**Computed distance to the site's neighbours and change in volume per atom of point defects in crystals that contain tantalum**

I ran PET-MAD-S 1.6 calculations in UPET for 11 point defects in crystals that contain tantalum, and the table gives the resulting distance to the site's neighbours and change in volume per atom.

```
crystal   crystal structure                      defect  mean distance to neighbours (Å)  change in volume (%)
TaMoCN                 P3m1                     12.5% O                           2.2920                   0.3
Ta                      bcc                     6.25% Y                           2.9804                   2.7
TaSiC2                  R3m   N-doped, cell of 28 atoms                           1.9806                  −0.9
TaWC                   P3m1   B-doped, cell of 27 atoms                           2.1778                   0.3
Ti3TaSi4               Pmmm  Sb-doped, cell of 32 atoms                           2.9561                   3.2
TaTe4                  Cccm  Bi-doped, cell of 30 atoms                           3.1478                   4.1
Ti3TaSi8                 Cm  Zr-doped, cell of 24 atoms                           2.7405                   2.1
TaMo                   Cmmm                    6.25% Mn                           2.7474                  −1.0
TiTaAl2                Pmmm  Hf-doped, cell of 32 atoms                           2.8877                   0.8
TaNbP2                   Pc                    6.25% Si                           2.5689                   0.4
TaNb3Co8              P-4m2  Ti-doped, cell of 24 atoms                           2.7773                  −0.5
```

The distance to the site's neighbours and the change in volume per atom broadly rise together. Crystals with a larger distance to the site's neighbours mostly also have a larger change in volume per atom. This does not hold for TaMo with 6.25% Mn and B-doped TaWC. Although the distance to the site's neighbours of TaMo with 6.25% Mn is larger (2.7474 Å compared with 2.1778 Å), its change in volume per atom is smaller (−1.0 % compared with 0.3 %). A comparison of Ti-doped TaNb3Co8 with TaNbP2 with 6.25% Si also runs against the trend. With 2.7773 Å against 2.5689 Å, Ti-doped TaNb3Co8 has the larger distance to the site's neighbours, but its change in volume per atom of −0.5 % is smaller than that of TaNbP2 with 6.25% Si, which is 0.4 %. Zr-doped Ti3TaSi8 and Ti-doped TaNb3Co8 have nearly the same distance to the site's neighbours (2.7405 Å and 2.7773 Å), but clearly different changes in volume per atom (2.1 % and −0.5 %).